Calculated volume per atom, bulk modulus and Young's modulus of crystals of space group P3m1

Below are 7 crystals of space group P3m1 with their volume per atom, bulk modulus and Young's modulus. The values come from PET-MAD-S 1.6 calculations in UPET 0.3.1. The mean atomic mass is not a calculated result. It follows from the formula.

| crystal | volume per atom (Å³) | bulk modulus (GPa) | mean atomic mass (u) | Young's modulus (GPa) |
|---|---|---|---|---|
| Nb2WCN2 | 10.82 | 278.9 | 68.28 | 484.71 |
| Al3GaIn2N6 | 12.23 | 179.2 | 38.70 | 231.33 |
| KTiTlF6 | 15.25 | 35.4 | 45.04 | 38.99 |
| Ge7C | 20.08 | 77.1 | 65.05 | 117.92 |
| LuCdCuAs2 | 21.50 | 66.2 | 100.15 | 66.66 |
| Al5GeSn2 | 22.38 | 55.7 | 55.62 | 37.23 |
| Zn5HgTe5Se | 28.63 | 46.6 | 103.71 | 57.45 |

At 278.9 GPa, the bulk modulus of Nb2WCN2 is the highest in the table. That of KTiTlF6, 35.4 GPa, is the lowest. Where the Young's modulus is higher, the bulk modulus is mostly higher too. The tendency does not hold for KTiTlF6 and Al5GeSn2. Although KTiTlF6 has the higher Young's modulus of the two (38.99 GPa, 37.23 GPa), its bulk modulus of 35.4 GPa is lower than the 55.7 GPa of Al5GeSn2.